The following table contains calculated work function and density of states near the Fermi level for 12 films that contain copper. The calculations used PBEsol as implemented in SIESTA. Structural relaxation preceded these calculations and was performed with r2SCAN.

```
crystal          crystal structure    film  work function (eV)  DOS within 0.2 eV of the Fermi level (states/eV per atom)
Cu2SiTe3(100)                 Imm2   8.4 Å                4.81                                                       0.20
CoCuSn4(101)                P4/mmm  14.4 Å                4.15                                                       0.51
Cu2PdSn(010)                P2_1/m   6.6 Å                4.65                                                       0.48
Cu3Pt(311)              Cu3Au type   6.6 Å                4.72                                                       0.38
TiCu2AgW(110)                 I4mm   7.7 Å                3.85                                                       0.95
Ba2LuCu3O6(101)             P4/mmm   7.2 Å                3.14                                                       0.48
Cu2GeSe3(100)                 Imm2   7.9 Å                5.08                                                       0.13
LaCuAuGe2(100)               I-4m2   6.4 Å                3.77                                                       0.56
Cu2As(100)                  P4/nmm   9.4 Å                4.79                                                       0.30
AlCu3Pt4(100)               I4/mmm   3.9 Å                5.14                                                       0.45
Al4CuRu(100)                  I422   5.9 Å                4.15                                                       0.64
AlCu(11-20)                WC type   6.9 Å                4.06                                                       0.34
```

The work function ranges from 3.14 eV for Ba2LuCu3O6(101) to 5.14 eV for AlCu3Pt4(100). A larger work function tends to accompany a lower density of states near the Fermi level, though not in every case. Al4CuRu(100) departs from this tendency: its work function is larger than that of Ba2LuCu3O6(101) (4.15 eV against 3.14 eV), yet its density of states near the Fermi level is higher (0.64 states/eV per atom against 0.48 states/eV per atom). The tendency is also not followed by Cu2PdSn(010) relative to AlCu(11-20): with a larger work function (4.65 eV as opposed to 4.06 eV), Cu2PdSn(010) has a higher density of states near the Fermi level (0.48 states/eV per atom as opposed to 0.34 states/eV per atom).